For 9 crystals of space group C2/m that contain tellurium, the formation energy, volume per atom and density shown below come from calculations with PET-OMAD-S, run in UPET.

```
crystal      formation energy (eV/atom)  volume per atom (Å³)  density (g/cm³)
Ca2Mg4Te3S3                       -1.33                  23.5              3.9
BiSbTe4                           -0.08                  31.4              7.4
Pb6Te5Se                          -0.39                  32.6              8.3
Ge6Te3Se2S                        -0.16                  23.1              6.0
Pb6Te3Se2S                        -0.45                  30.4              8.3
GeSn4PbTe6                        -0.27                  30.5              6.9
Zr4TeSeN4                         -1.66                  15.7              6.7
Sn6Te3Se2S                        -0.36                  28.1              6.3
WSnTeSe3                          -0.21                  27.0              6.8
```

The density climbs steadily along Ge6Te3Se2S 6.0 g/cm³, Sn6Te3Se2S 6.3 g/cm³, Pb6Te3Se2S 8.3 g/cm³, where one element is swapped for the next one down its group. Where the density is higher, the volume per atom is mostly larger too. Zr4TeSeN4 and Ca2Mg4Te3S3 go against this tendency. Zr4TeSeN4 has the higher density (6.7 g/cm³ against 3.9 g/cm³), yet its volume per atom is smaller than that of Ca2Mg4Te3S3: 15.7 Å³ compared with 23.5 Å³. Every density in this comparison comes from one relation, the mean atomic mass divided by the volume per atom. Expressed in u and Å³, the ratio times 1.6605 gives g/cm³. Split the table in two. The 3 crystals that contain lead average 7.8 g/cm³ in density, the remainder 6.2 g/cm³.